We calculated the band gaps of 8 crystals of space group I-42d with r2SCAN+D3(BJ) in GPAW and list the results below. All structures were first relaxed with r2SCAN and then used for these calculations. The mean atomic mass requires no calculation, since the formula alone fixes it.

```json
[
  {"crystal": "CO2", "mean atomic mass (u)": 14.67, "band gap (eV)": 8.535},
  {"crystal": "SiO2", "mean atomic mass (u)": 20.03, "band gap (eV)": 6.583},
  {"crystal": "GeO2", "mean atomic mass (u)": 34.88, "band gap (eV)": 4.535},
  {"crystal": "SnO2", "mean atomic mass (u)": 50.24, "band gap (eV)": 2.970},
  {"crystal": "MgSiAs2", "mean atomic mass (u)": 50.56, "band gap (eV)": 1.526},
  {"crystal": "CdGeN2", "mean atomic mass (u)": 53.26, "band gap (eV)": 1.219},
  {"crystal": "CuInS2", "mean atomic mass (u)": 60.62, "band gap (eV)": 0.348},
  {"crystal": "AlCuSe2", "mean atomic mass (u)": 62.12, "band gap (eV)": 1.501}
]
```

The mean atomic mass broadly decreases as the band gap increases across the table. AlCuSe2 is an exception: its band gap is larger than that of CdGeN2 (1.501 eV against 1.219 eV), yet its mean atomic mass is higher (62.12 u against 53.26 u). No crystal in the table exceeds CO2 in band gap, at 8.535 eV, and none falls below CuInS2, at 0.348 eV.